## Calculated values of band gap and mean nearest-neighbour distance for a set of crystals of space group Pnma

For this table we calculated the band gap and mean nearest-neighbour distance of 12 crystals of space group Pnma, using r2SCAN+rVV10 as implemented in VASP. Unlike the other columns, the mean atomic mass is worked out from the formula alone.

```
crystal  band gap (eV)  mean nearest-neighbour distance (Å)  mean atomic mass (u)
MoS3             0.872                                2.184                 48.03
SnCl2            3.342                                2.678                 63.20
RhGe             0.000                                2.468                 87.77
SnBr2            2.910                                2.814                 92.84
Sb2Se3           1.064                                2.651                 96.09
BiSBr            2.256                                2.754                106.98
BiSI             2.084                                2.806                122.65
PbICl            3.159                                3.092                123.18
SnI2             2.107                                3.004                124.17
Bi2Se3           1.272                                2.788                130.97
BiSeI            1.812                                2.897                138.28
Bi2Te3           0.711                                2.987                160.15
```

Of all entries, MoS3 has the smallest mean nearest-neighbour distance and PbICl the largest, at 2.184 Å and 3.092 Å respectively. On the whole, mean nearest-neighbour distance and mean atomic mass rise together here: a larger mean nearest-neighbour distance usually comes with a higher mean atomic mass. One exception is PbICl. Its mean nearest-neighbour distance is larger than that of BiSeI (3.092 Å against 2.897 Å), yet its mean atomic mass is lower (123.18 u against 138.28 u).